**Films that contain aluminium: ionisation energy, electron affinity and band gap**

The values below are calculated, not measured. They give the ionisation energy, electron affinity and band gap of 6 films that contain aluminium, from PBEsol runs in SIESTA 5.4.2. We did not relax the structures again. They had been relaxed with PBE before.

```
crystal           crystal structure                    film  ionisation energy (eV)  electron affinity (eV)  band gap (eV)
Al2GaIn2Sb5(100)               Imm2                   9.1 Å                    4.64                   3.731           0.91
Al3InSb2P2(010)                  Cm                   6.3 Å                    5.07                   4.772           0.30
Al5P3N2(11-20)                  R3m                   7.2 Å                    5.31                   3.820           1.49
GaAlP2(11-20)                  P3m1                   5.8 Å                    5.65                   4.539           1.11
Al5As2P3(100)                     –  8 Å, As at the surface                    5.46                   4.180           1.28
ScAlN2(110)                  P4/mmm                   6.5 Å                    3.60                   2.353           1.25
```

The table shows a trend. When the electron affinity is larger, the ionisation energy is mostly higher too. Among the departures from this tendency is Al3InSb2P2(010). Its electron affinity of 4.772 eV exceeds the 4.180 eV of Al5As2P3(100), whereas its ionisation energy (5.07 eV) is lower than the 5.46 eV found for Al5As2P3(100). Al3InSb2P2(010) has the largest electron affinity in the table, 4.772 eV. ScAlN2(110) has the smallest, 2.353 eV.